In this section we look at 10 crystals of space group R-3m, whose effective electron mass and density were calculated with PBEsol in ABINIT 10.8.3 and are given in the table below. Unlike the other columns, the mean atomic mass is not calculated but simply read off from the formula.

```json
[
  {"crystal": "Y4Hf3TiO14", "mean atomic mass (u)": 52.9, "electron mass (mₑ)": 1.0, "density (g/cm³)": 7.069},
  {"crystal": "InCuO2", "mean atomic mass (u)": 52.6, "electron mass (mₑ)": 0.5, "density (g/cm³)": 6.403},
  {"crystal": "SrMgS2", "mean atomic mass (u)": 44.0, "electron mass (mₑ)": 0.4, "density (g/cm³)": 3.363},
  {"crystal": "NaInO2", "mean atomic mass (u)": 42.5, "electron mass (mₑ)": 0.3, "density (g/cm³)": 5.653},
  {"crystal": "Y4HfTi3O14", "mean atomic mass (u)": 41.0, "electron mass (mₑ)": 1.1, "density (g/cm³)": 5.763},
  {"crystal": "Zn2Al3InO8", "mean atomic mass (u)": 32.5, "electron mass (mₑ)": 0.3, "density (g/cm³)": 5.273},
  {"crystal": "MgGeO2", "mean atomic mass (u)": 32.2, "electron mass (mₑ)": 0.5, "density (g/cm³)": 4.754},
  {"crystal": "MgGeN2", "mean atomic mass (u)": 31.2, "electron mass (mₑ)": 0.4, "density (g/cm³)": 5.473},
  {"crystal": "AlCuO2", "mean atomic mass (u)": 30.6, "electron mass (mₑ)": 0.7, "density (g/cm³)": 5.111},
  {"crystal": "AlGa3H12", "mean atomic mass (u)": 15.5, "electron mass (mₑ)": 0.3, "density (g/cm³)": 2.132}
]
```

We can see a general tendency here: where the mean atomic mass is higher, the density is mostly higher as well. The tendency does not hold for SrMgS2 and MgGeN2. With a higher mean atomic mass (44.0 u against 31.2 u), SrMgS2 still has a lower density (3.363 g/cm³ against 5.473 g/cm³). Although the atoms of SrMgS2 are heavier, it is the less dense of the two, because they take up more room: 21.729 Å³ per atom against 9.478 Å³ for MgGeN2. Since density is the mean atomic mass divided by the volume per atom, this larger volume accounts for the result.